Below are the work function, density of states near the Fermi level and net spin moment per atom of 8 films with (0001) faces. All values were calculated with PBEsol, using GPAW.

| crystal | crystal structure | film | work function (eV) | DOS within 0.2 eV of the Fermi level (states/eV per atom) | net moment per atom (μB) |
|---|---|---|---|---|---|
| Ni(0001) | – | 10 Å, Ni at the surface | 5.25 | 1.973 | 0.684 |
| Fe3Mo(0001) | P6_3/mmc | 4.0 Å | 5.01 | 1.478 | 0.153 |
| Ti9InSn2(0001) | – | 7 Å, Sn at the surface | 4.30 | 1.333 | 0.522 |
| CoNi2(0001) | CdI2 type | 18.0 Å | 5.03 | 1.224 | 1.017 |
| FeCo2(0001) | P-3m1 | 6.1 Å | 5.09 | 1.214 | 1.932 |
| Fe3Sn(0001) | – | 8 Å, Sn at the surface | 4.64 | 0.743 | 1.682 |
| CoNi3(0001) | P6_3/mmc | 6.0 Å | 5.22 | 1.450 | 1.010 |
| CoRu(0001) | – | 9 Å, Co at the surface | 4.74 | 1.333 | 0.780 |

The largest net spin moment per atom belongs to FeCo2(0001) (1.932 μB), the smallest net spin moment per atom to Fe3Mo(0001) (0.153 μB). Crystals with a higher density of states near the Fermi level mostly have a smaller net spin moment per atom. CoNi3(0001) and Ti9InSn2(0001) run against this tendency. CoNi3(0001) has the higher density of states near the Fermi level, 1.450 states/eV per atom against 1.333 states/eV per atom, but its net spin moment per atom, 1.010 μB, is larger than the 0.522 μB of Ti9InSn2(0001). For CoNi2(0001), the density of states near the Fermi level is 1.224 states/eV per atom and the net spin moment per atom is 1.017 μB. For FeCo2(0001), these are 1.214 states/eV per atom and 1.932 μB. The density of states near the Fermi level is nearly the same, the net spin moment per atom clearly is not.